The table below lists the Debye temperature and minimum optical phonon frequency of 8 crystals that contain gold, calculated with MACE-MPA-0 in MACE 0.3.16.

```
crystal             elastic Debye temperature (K)  min. optical phonon at Γ (cm⁻¹)
AuSbO2 (R-3m)                               176.1                             -104
AgAu2Pt (P2/m)                              186.9                               31
Th2AlAu3 (P-6m2)                            190.9                              -29
AuRhSn2 (P-3m1)                             199.6                               71
Ti3Au (Cu3Au type)                          202.5                               99
NiCuAuSn (Pmn2_1)                           208.7                               60
Ni2Au (Immm)                                279.1                              115
Ni3Au (Imm2)                                312.2                               81
```

The Debye temperature ranges from 176.1 K for AuSbO2 to 312.2 K for Ni3Au. There is a broad tendency for a higher Debye temperature to go with a higher minimum optical phonon frequency. For Th2AlAu3 and AgAu2Pt the pattern is reversed: Th2AlAu3 has the higher Debye temperature (190.9 K vs 186.9 K) but the lower minimum optical phonon frequency (-29 cm⁻¹ vs 31 cm⁻¹). The mean Debye temperature is 266.7 K among the 3 crystals that contain nickel and 191.2 K among the rest.

Phonon frequencies are tabulated with imaginary frequencies shown as negative values. A structure with at least one of these is not stable in this form.